Here we look at 8 crystals that contain platinum. Their melting point and formation energy were calculated with PBEsol, using VASP, and are given in the table. Melting points come from a machine-learned potential, with a correction to PBEsol.

| crystal | structure | melting point (K) | formation energy (eV/atom) |
|---|---|---|---|
| Pt3Sn | Cu3Au type | 1472 | -0.40 |
| Ga2Pt | antifluorite | 1082 | -0.58 |
| ScPt | CsCl type | 2161 | -1.20 |
| PtSn | NiAs type | 1405 | -0.60 |
| PtSb | NiAs type | 1212 | -0.42 |
| CaPt5 | P6/mmm | 1905 | -0.50 |
| PtBi | NiAs type | 1068 | -0.26 |
| YPt | Pnma | 1915 | -1.23 |

When we compare the melting point with the formation energy, we see that a higher melting point usually comes with a lower formation energy. This does not hold for Pt3Sn and Ga2Pt, though: the melting point of Pt3Sn is higher (1472 K compared with 1082 K), yet its formation energy is higher than that of Ga2Pt (-0.40 eV/atom compared with -0.58 eV/atom). Although CaPt5 and YPt are very close in melting point, at 1905 K and 1915 K, their formation energies of -0.50 eV/atom and -1.23 eV/atom are far apart.